**Table of longitudinal speed of sound and bulk modulus for crystals that contain germanium**

Using UPET, the longitudinal speed of sound and bulk modulus of the 19 crystals that contain germanium collected in this table were computed with PET-OMat-S.

```
crystal	structure	longitudinal speed of sound (km/s)	bulk modulus (GPa)
Mg2SiGeN4	Pc	8.69	156.5
Mg2TiGeO6	R3	7.97	161.5
Si4GePbN8	Pm	7.15	154.1
MnCo2Ge	Heusler	6.09	200.5
GeSn3O8	P-4m2	6.05	142.6
HfTiSi3Ge	C2	6.02	126.6
Co2Pd2Si3Ge	Pm	5.88	159.3
Co2SiGe3	Pn-3m	5.22	126.9
Ni2Pd2SiGe3	Pm	4.86	128.2
SiGe4C	Cm	4.79	62.0
Hf2SiGe	Pmc2_1	4.74	138.4
W5Ge3	P6_3/mcm	4.42	215.6
La2Zn6Ge2Sn	Amm2	4.07	65.9
Sc2Au2GeSn	P-4m2	4.00	86.3
Cu2HgGeTe2S2	Fmm2	3.61	51.6
Sr2Au3PdGe4	I2_12_12_1	3.30	67.1
Au2GeSe3	Imm2	3.12	54.0
GeSnPb	Imm2	3.07	36.1
CoCu2GeTe4	I-42m	3.05	37.2
```

- At the upper end of the range of bulk modulus lies W5Ge3 with 215.6 GPa, and at the lower end GeSnPb with 36.1 GPa.
- Moving to entries with a higher longitudinal speed of sound, one usually finds that the bulk modulus is higher as well.
- This does not hold for GeSn3O8 compared with W5Ge3. With a higher longitudinal speed of sound, 6.05 km/s versus 4.42 km/s, GeSn3O8 nonetheless has a lower bulk modulus, 142.6 GPa versus 215.6 GPa.
- Likewise, Mg2SiGeN4 shows the higher longitudinal speed of sound when compared with MnCo2Ge (8.69 km/s and 6.09 km/s, respectively), but its bulk modulus is lower (156.5 GPa against 200.5 GPa).